Table of maximum shift of a host atom and density of states near the Fermi level for point defects in crystals that contain calcium

This table lists the maximum shift of a host atom and density of states near the Fermi level of 13 point defects in crystals that contain calcium, calculated with PBEsol in the unnamed plane-wave code.

```json
[
  {"crystal": "CaHfAg2Sb4", "crystal structure": "P4mm", "defect": "Sb interstitial, cell of 33 atoms", "max. shift of a host atom (Å)": 1.648, "DOS within 0.4 eV of the Fermi level (states/eV per atom)": 0.372},
  {"crystal": "CaMg14Nb", "crystal structure": "P-6m2", "defect": "Ca interstitial, cell of 49 atoms", "max. shift of a host atom (Å)": 4.386, "DOS within 0.4 eV of the Fermi level (states/eV per atom)": 0.592},
  {"crystal": "CaSb2", "crystal structure": "Cmcm", "defect": "Sb vacancy (8-fold site), cell of 23 atoms", "max. shift of a host atom (Å)": 0.156, "DOS within 0.4 eV of the Fermi level (states/eV per atom)": 0.305},
  {"crystal": "Ca3InO", "crystal structure": "Pm-3m", "defect": "O vacancy, cell of 34 atoms", "max. shift of a host atom (Å)": 0.124, "DOS within 0.4 eV of the Fermi level (states/eV per atom)": 0.606},
  {"crystal": "CaAu5", "crystal structure": "F-43m", "defect": "Au vacancy (16-fold site), cell of 23 atoms", "max. shift of a host atom (Å)": 0.017, "DOS within 0.4 eV of the Fermi level (states/eV per atom)": 0.295},
  {"crystal": "Ca2AgAuSb4", "crystal structure": "P-4m2", "defect": "Au vacancy, cell of 31 atoms", "max. shift of a host atom (Å)": 0.124, "DOS within 0.4 eV of the Fermi level (states/eV per atom)": 0.509},
  {"crystal": "CaAl2Ni3", "crystal structure": "P6/mmm", "defect": "Al-on-Ni antisite, cell of 36 atoms", "max. shift of a host atom (Å)": 0.131, "DOS within 0.4 eV of the Fermi level (states/eV per atom)": 0.483},
  {"crystal": "CaHg", "crystal structure": "Cmmm", "defect": "Ca-on-Hg antisite, +1% biaxial strain in the (110) plane, cell of 32 atoms", "max. shift of a host atom (Å)": 0.192, "DOS within 0.4 eV of the Fermi level (states/eV per atom)": 0.625},
  {"crystal": "Ca2Al7Cu", "crystal structure": "P4mm", "defect": "Ca vacancy (next to 16 Al), cell of 39 atoms", "max. shift of a host atom (Å)": 0.114, "DOS within 0.4 eV of the Fermi level (states/eV per atom)": 0.311},
  {"crystal": "Ca3As2P", "crystal structure": "P-62m", "defect": "P vacancy, cell of 35 atoms", "max. shift of a host atom (Å)": 0.194, "DOS within 0.4 eV of the Fermi level (states/eV per atom)": 0.148},
  {"crystal": "CaMgSi2Ge2", "crystal structure": "R3m", "defect": "C interstitial, cell of 25 atoms", "max. shift of a host atom (Å)": 0.699, "DOS within 0.4 eV of the Fermi level (states/eV per atom)": 0.183},
  {"crystal": "CaNi3O4", "crystal structure": "Pm-3n", "defect": "O vacancy, cell of 31 atoms", "max. shift of a host atom (Å)": 0.050, "DOS within 0.4 eV of the Fermi level (states/eV per atom)": 0.496},
  {"crystal": "CaMg2", "crystal structure": "P6_3/mmc", "defect": "Ca vacancy, cell of 35 atoms", "max. shift of a host atom (Å)": 0.122, "DOS within 0.4 eV of the Fermi level (states/eV per atom)": 0.671}
]
```

The density of states near the Fermi level doesn't follow the maximum shift of a host atom in any obvious pattern across this table. Compare the Ca-on-Hg antisite in CaHg and the P vacancy in Ca3As2P: almost the same maximum shift of a host atom, at 0.192 Å and 0.194 Å, but a density of states near the Fermi level of 0.625 states/eV per atom against 0.148 states/eV per atom.